**Calculation results for point defects in crystals that contain germanium, maximum atomic spin moment and distance to the site's neighbours**

The table covers 7 point defects in crystals that contain germanium. Its columns give the maximum atomic spin moment and distance to the site's neighbours. Every value comes from a calculation with PBEsol in VASP.

<table>
<tr><th>crystal</th><th>crystal structure</th><th>defect</th><th>max. spin moment of an atom (μB)</th><th>mean distance to neighbours (Å)</th></tr>
<tr><td>Si5GeN8</td><td>I-4</td><td>B-doped, cell of 28 atoms</td><td>0.1</td><td>1.60</td></tr>
<tr><td>Si3Ge3N8</td><td>C2</td><td>Al-doped, cell of 28 atoms</td><td>0.1</td><td>1.87</td></tr>
<tr><td>Si3GeO8</td><td>Cmmm</td><td>Bi-doped, cell of 48 atoms</td><td>0.2</td><td>2.10</td></tr>
<tr><td>GeO2</td><td>P3_221</td><td>16.7% Bi</td><td>0.3</td><td>2.13</td></tr>
<tr><td>La2MgGeO6</td><td>R-3</td><td>Bi-doped, cell of 70 atoms</td><td>0.2</td><td>2.15</td></tr>
<tr><td>SiGeN2O</td><td>P2_1</td><td>12.5% S</td><td>0.3</td><td>2.30</td></tr>
<tr><td>MnGeO3</td><td>R-3</td><td>Au-doped, cell of 40 atoms</td><td>4.4</td><td>2.44</td></tr>
</table>

The distance to the site's neighbours ranges from 1.60 Å for B-doped Si5GeN8 to 2.44 Å for Au-doped MnGeO3. The maximum atomic spin moment tends to follow the distance to the site's neighbours. It is mostly larger where the distance to the site's neighbours is larger. Bi-doped La2MgGeO6 is an exception. Its distance to the site's neighbours is larger than that of GeO2 with 16.7% Bi, 2.15 Å against 2.13 Å. Yet its maximum atomic spin moment is smaller, 0.2 μB against 0.3 μB. The mean distance to the site's neighbours is 1.92 Å for the 3 crystals that contain nitrogen. It is 2.21 Å for the remaining ones.